### Density and band gap of crystals of space group Fm-3m

Here are the density and band gap I got for 10 crystals of space group Fm-3m. All values were calculated in SIESTA with PBEsol.

```
crystal     density (g/cm³)  band gap (eV)
InAu3                 16.01           0.00
LaAl2BiO6              7.71           2.14
Rb2PtI6                5.67           0.00
Sc6In2CN               4.89           0.00
Rb2PdF6                4.29           2.18
Na2CuPbBr6             4.18           0.00
K2InAgF6               3.97           1.38
Na2InAgF6              3.73           0.90
K2MgZnF6               3.57           5.83
K2PbClF6               3.46           0.00
```

In this table the density and the band gap showed no clear relation. I split the table into the 5 crystals that contain fluorine and the remainder. The mean density was 3.80 g/cm³ for the first group and 7.69 g/cm³ for the second. Of all the crystals in the table, InAu3 came out with the highest density, 16.01 g/cm³, while K2PbClF6 came out with the lowest density, 3.46 g/cm³.